9 crystals of space group Fmm2 that contain nitrogen, lattice parameter b, mean nearest-neighbour distance and band gap. All values calculated with r2SCAN in VASP.

\begin{tabular}{lrrr}
\hline
crystal & b (Å) & mean nearest-neighbour distance (Å) & band gap (eV) \\
\hline
Al8SbAs4PN2 & 7.667 & 2.28 & 0.820 \\
Hf4TaNb2VN8 & 10.934 & 2.20 & 0.000 \\
WMo3N4 & 11.399 & 2.16 & 0.000 \\
Ta5V3N8 & 11.527 & 2.15 & 0.000 \\
La3GeN3O2 & 11.470 & 2.14 & 2.302 \\
Y3GeN3O2 & 11.084 & 2.05 & 2.724 \\
Lu3GeN3O2 & 10.969 & 2.02 & 3.011 \\
Na4P3C4N & 10.807 & 1.83 & 2.781 \\
Na4PC4N3 & 10.992 & 1.69 & 3.569 \\
\hline
\end{tabular}

Mean band gap: 2.679 eV for the 3 crystals that contain germanium, 1.195 eV for the rest. In most cases, the larger the band gap, the smaller the mean nearest-neighbour distance. Al8SbAs4PN2 and WMo3N4 depart from this. The band gap of Al8SbAs4PN2 is larger (0.820 eV against 0.000 eV), but its mean nearest-neighbour distance is larger (2.28 Å against 2.16 Å).